**Table of density of states near the Fermi level, lattice parameter a and bulk modulus for crystals of the Cu3Au type**

For 7 crystals of the Cu3Au type, the density of states near the Fermi level, lattice parameter a and bulk modulus were calculated with optB86b-vdW, using VASP, and are given in the following table.

| crystal | DOS within 0.2 eV of the Fermi level (states/eV per atom) | a (Å) | bulk modulus (GPa) |
|---|---|---|---|
| Ni3Pt | 1.65 | 3.63 | 219.4 |
| ScIn3 | 0.52 | 4.49 | 61.1 |
| FePt3 | 1.19 | 3.89 | 239.9 |
| FeNi3 | 0.79 | 3.51 | 208.8 |
| ScIr3 | 1.03 | 3.93 | 260.5 |
| ScAl3 | 0.32 | 4.09 | 88.3 |
| ThSn3 | 0.77 | 4.73 | 73.6 |

Crystals with a higher bulk modulus tend to have a higher density of states near the Fermi level as well. An exception is ScIr3 compared with Ni3Pt. Although ScIr3 has the higher bulk modulus, 260.5 GPa against 219.4 GPa, its density of states near the Fermi level of 1.03 states/eV per atom is lower than the 1.65 states/eV per atom of Ni3Pt. With respect to the bulk modulus, the extremes are ScIr3 at 260.5 GPa and ScIn3 at 61.1 GPa.